Minimum direct gaps across crystals of two elements

The following table covers 11 crystals of two elements and gives their minimum direct gaps as calculated with PBE in CP2K. The structures are relaxed with LDA first and then used as they are. The mean atomic mass does not come from the calculations. It follows directly from the formula.

```
crystal    structure  mean atomic mass (u)  minimum direct gap (eV)
GaSb     zinc blende                 95.74                    0.328
PdAs2           C2/c                 85.42                    0.553
ZnSe     zinc blende                 72.18                    1.496
HfO2        P4_2/nmc                 70.16                    4.951
Ga2S3           Imm2                 47.13                    1.544
RuP4             P-1                 44.99                    1.360
Si5Sn           C2/m                 43.19                    0.593
ZrO2        P4_2/nmc                 41.07                    4.238
ZrO2        I4_1/amd                 41.07                    4.285
TiO2            Pbcn                 26.62                    2.744
SiO2          rutile                 20.03                    5.548
```

The mean atomic mass and the minimum direct gap mostly move in opposite directions across the table. HfO2 and Si5Sn go the other way. HfO2 has the higher mean atomic mass, 70.16 u against 43.19 u, and still its minimum direct gap is larger, 4.951 eV against 0.593 eV. Crystals that contain oxygen, 5 in all, average 4.353 eV in minimum direct gap, against 0.979 eV for the remainder. The minimum direct gap ranges from 0.328 eV for GaSb up to 5.548 eV for SiO2.